**Results for crystals of space group I-42d: band gaps**

Listed below are 16 crystals of space group I-42d together with their band gaps. These quantities were computed with PBEsol, and the calculations were run in GPAW. Structural relaxation preceded these calculations and was performed with PBE. The mean atomic mass follows from the formula of each compound and is included for reference, not as a calculated result.

| crystal | mean atomic mass (u) | band gap (eV) |
|---|---|---|
| AgInTe2 | 119.5 | 0.00 |
| AlAgTe2 | 97.5 | 0.95 |
| InAgSe2 | 95.2 | 0.00 |
| InCuSe2 | 84.1 | 0.00 |
| GaCuSe2 | 72.8 | 0.00 |
| CdSiAs2 | 72.6 | 0.32 |
| ZnBeSe2 | 58.1 | 2.27 |
| HfSi2N4 | 41.5 | 2.87 |
| MgGeP2 | 39.7 | 1.39 |
| ZnBeS2 | 34.6 | 3.19 |
| CuBS2 | 34.6 | 1.65 |
| SiGeN2 | 32.2 | 0.00 |
| Zn2SiO4 | 31.8 | 2.54 |
| ZrSi2N4 | 29.1 | 2.72 |
| ZnBeO2 | 26.6 | 2.55 |
| Si2GeN4 | 26.4 | 3.06 |

For the crystals ZnBeO2 2.55 eV, ZnBeS2 3.19 eV, ZnBeSe2 2.27 eV, related by substitution of one element down a group of the periodic table, the band gap follows no monotonic course. A larger band gap is, for the most part, accompanied by a lower mean atomic mass. A counterexample is provided by ZnBeSe2 and SiGeN2. With a band gap of 2.27 eV, ZnBeSe2 exceeds the 0.00 eV of SiGeN2 in this respect, yet its mean atomic mass is higher: 58.1 u, as opposed to 32.2 u for SiGeN2. The 3 crystals that contain indium have a mean band gap of 0.00 eV, while the remaining crystals have a mean of 1.81 eV.